### Computed band gap and volume per atom across crystals of space group Pmn2_1

This table covers 8 crystals of space group Pmn2_1. Their band gap and volume per atom come from r2SCAN calculations run in the unnamed code.

```
crystal    band gap (eV)  volume per atom (Å³)
V2CoRuGe2          0.000                 13.50
HfGeO4             2.818                 10.92
GaAlP2             1.850                 20.42
CoCuGe2            0.000                 13.70
CuAg2Sn            0.000                 17.28
ZnCdO2             0.526                 13.73
SiGe3              0.432                 22.03
AlInP2             1.856                 22.97
```

The largest volume per atom in the table belongs to AlInP2, at 22.97 Å³, and the smallest to HfGeO4, at 10.92 Å³. Sorting by the band gap leaves the volume per atom without a clear pattern.